We calculated the outward shift of the neighbours and maximum shift of a host atom of 9 point defects in crystals that contain selenium with LDA, using the unnamed plane-wave code, and collect the values below.

```
crystal       crystal structure                                                       defect  mean outward shift of neighbours (Å)  max. shift of a host atom (Å)
CaSeS                        Cc                                  S vacancy, cell of 23 atoms                                 -0.64                           0.66
Mg3Cd5Te6Se2                R3m                   Cd vacancy (site 5 of 5), cell of 47 atoms                                 -0.08                           0.22
Bi3Sb3Te5Se4                  –  Se vacancy (next to 2 Bi and 4 Sb), sheet, cell of 29 atoms                                 -0.12                           0.20
Cr2CuSe4                 spinel                                 Cu vacancy, cell of 27 atoms                                 -0.11                           0.12
In4SeS5                      C2             Se-on-S antisite (site 1 of 3), cell of 40 atoms                                  0.07                           0.11
Mg4P2Se                  P4/mmm                           P-on-Se antisite, cell of 28 atoms                                 -0.08                           0.09
SnPbSeS                       –                    S-on-Se antisite, sheet, cell of 36 atoms                                 -0.05                           0.09
HgPt2Se3                  P-3m1                                 Hg vacancy, cell of 35 atoms                                  0.02                           0.05
GeSnSeS3                   C2/m                           S-on-Ge antisite, cell of 24 atoms                                  0.00                           0.04
```

At the top of the maximum shift of a host atom range stands the S vacancy in CaSeS with 0.66 Å. At the bottom stands the S-on-Ge antisite in GeSnSeS3 with 0.04 Å. As the maximum shift of a host atom grows, the outward shift of the neighbours tends to fall, though not in every case. The Se-on-S antisite in In4SeS5 and the S-on-Ge antisite in GeSnSeS3 go against this tendency. The Se-on-S antisite in In4SeS5 has the larger maximum shift of a host atom (0.11 Å against 0.04 Å), yet its outward shift of the neighbours, 0.07 Å, is larger than that of the S-on-Ge antisite in GeSnSeS3, 0.00 Å.